**The band gaps of crystals that contain carbon from calculation**

The 12 crystals that contain carbon in the table were treated with vdW-DF3-opt1 in Quantum ESPRESSO, and their band gaps are given as calculated. The column of mean atomic mass is fixed by the composition and does not depend on the calculations.

| crystal | mean atomic mass (u) | band gap (eV) |
|---|---|---|
| Ti2Nb4C3 (P-3m1) | 56 | 0.00 |
| Nb4V2C3 (P-3m1) | 57 | 0.00 |
| Zr2Nb4C3 (P-3m1) | 66 | 0.00 |
| Ta2Nb4C3 (P-3m1) | 86 | 0.00 |
| Si3Ge2C (Cmc2_1) | 40 | 0.90 |
| BaC2 (C2/m) | 54 | 1.98 |
| H5C5N3O (P-1) | 9 | 2.05 |
| CaC2 (C2/m) | 21 | 2.13 |
| SiC (wurtzite) | 20 | 2.27 |
| MgC2 (C2/m) | 16 | 2.29 |
| SrC2 (C2/m) | 37 | 2.30 |
| H9C14I (Pnma) | 13 | 2.41 |

Ordered by mean atomic mass, the crystals fall roughly into the reverse order of band gap. SrC2 is an exception: its mean atomic mass is higher than that of H5C5N3O (37 u against 9 u), yet its band gap is larger (2.30 eV against 2.05 eV). The band gap shows no steady trend down the group in MgC2 2.29 eV, CaC2 2.13 eV, SrC2 2.30 eV, BaC2 1.98 eV. Crystals that contain niobium, 4 in number, average 0.00 eV in band gap, while the remainder average 2.04 eV.